**Density, density of states near the Fermi level, volume per atom and formation energy in crystals that contain zirconium**

This table covers 8 crystals that contain zirconium. Its columns give the density, density of states near the Fermi level, volume per atom and formation energy. The numbers come from SOGGA calculations run in VASP 6.6.1.

\begin{tabular}{lrrrrr}
\hline
crystal & structure & density (g/cm³) & DOS within 0.2 eV of the Fermi level (states/eV per atom) & volume per atom (Å³) & formation energy (eV/atom) \\
\hline
ZrPt8 & I4/mmm & 20.00 & 0.90 & 15.237 & -0.51 \\
ZrGa2 & Cmcm & 7.21 & 0.60 & 17.704 & -0.53 \\
Zr6AlSnC2 & Fm-3m & 6.57 & 0.54 & 18.124 & -0.62 \\
ZrPb2 & Cmcm & 11.52 & 0.37 & 24.297 & -0.15 \\
ZrSn2 & Cmcm & 8.23 & 0.36 & 22.110 & -0.57 \\
ZrSe & NiAs type & 7.41 & 0.34 & 19.073 & -1.43 \\
ZrSi & Cmcm & 5.78 & 0.28 & 17.133 & -1.09 \\
ZrGe2 & Cmcm & 7.46 & 0.26 & 17.545 & -0.76 \\
\hline
\end{tabular}

Which crystal has the highest formation energy? The answer is ZrPb2, with -0.15 eV/atom. The lowest formation energy is found for ZrSe, with -1.43 eV/atom. A pattern appears when we sort by density of states near the Fermi level. As the density of states near the Fermi level becomes higher, the formation energy mostly becomes higher. Some crystals may break the pattern. Here is one exception. The density of states near the Fermi level of ZrGa2 is 0.60 states/eV per atom, and that of ZrPb2 is 0.37 states/eV per atom. So ZrGa2 has the higher density of states near the Fermi level. But the formation energy of ZrGa2 is lower: -0.53 eV/atom, compared with -0.15 eV/atom for ZrPb2. Here is one more case that does not follow the tendency. It concerns ZrSe and ZrGe2. ZrSe has a higher density of states near the Fermi level than ZrGe2 (0.34 states/eV per atom and 0.26 states/eV per atom). But ZrSe has a lower formation energy (-1.43 eV/atom and -0.76 eV/atom). Follow the formation energy along ZrGe2 -0.76 eV/atom, ZrSn2 -0.57 eV/atom, ZrPb2 -0.15 eV/atom. It increases each time the changing element moves one row down its group.